The effective hole mass and band gap given below for 12 crystals that contain zirconium were obtained from LDA calculations performed with CP2K. Structural relaxation had been carried out with r2SCAN before the present calculations. The mean atomic mass requires no calculation, being determined by the composition of each crystal.

```
crystal,structure,hole mass (mₑ),mean atomic mass (u),band gap (eV)
MgZrTiO5,Amm2,2.9,30,2.9
Zr2Al2O7,C2/m,1.6,32,3.5
ZrTiO4,Pmmm,2.2,34,1.8
ZrTiO4,R-3m,0.7,34,1.7
ZrSi3GeSnN8,R3m,0.5,34,1.0
K2ZrO3,Pnma,2.4,36,3.6
ZrZn4SiGeSnN8,P1,0.7,43,1.9
Zr3Ge3N8,C2,1.0,43,1.5
ZrSO,P4/nmm,0.5,46,0.8
ZrTiPb2O6,R3m,0.6,65,2.6
ZrSnPb2O6,Amm2,0.6,72,2.1
Zr3TiSe8,Pmm2,0.3,79,0.3
```

The effective hole mass ranges from 0.3 mₑ for Zr3TiSe8 to 2.9 mₑ for MgZrTiO5. On the whole, the band gap tends to be larger where the effective hole mass is larger.

A comparison of Zr3Ge3N8 and ZrTiPb2O6 runs against this tendency. Zr3Ge3N8 has the larger effective hole mass of the two (1.0 mₑ against 0.6 mₑ), while its band gap (1.5 eV) is smaller than that of ZrTiPb2O6 (2.6 eV). The 8 crystals that contain oxygen have a mean effective hole mass of 1.4 mₑ, compared with 0.6 mₑ for the remainder.